## Table of effective hole mass, mean nearest-neighbour distance and effective electron mass for crystals that contain hydrogen

Below are 10 crystals that contain hydrogen, each with its effective hole mass, mean nearest-neighbour distance and effective electron mass as calculated with PBEsol+D3 in SIESTA.

```
crystal      structure  hole mass (mₑ)  mean nearest-neighbour distance (Å)  electron mass (mₑ)
SnH5CI2BrN2         Pm             0.2                               1.6516               0.386
K3ZnH5          I4/mcm             1.4                               2.1036               0.554
K6ZnCdH10        I-42m             1.6                               2.1375               0.541
Li6HS2I             C2             1.1                               2.1664               0.426
K3CdH5          I4/mcm             1.8                               2.2077               0.528
Ca4H7F           P-43m             0.3                               2.3114               0.503
NaH          rock salt             1.4                               2.3668               0.449
K2HF            P4/mmm             1.1                               2.6889               0.700
KH           rock salt             1.0                               2.7843               0.469
Rb4HCl3         P4/mmm             1.8                               3.1543               0.495
```

The mean nearest-neighbour distance ranges from 1.6516 Å for SnH5CI2BrN2 up to 3.1543 Å for Rb4HCl3. No clear link between the effective hole mass and the mean nearest-neighbour distance shows up in these rows. Calculations of this kind do not show whether all of these crystals can be made, and some of them exist only on paper.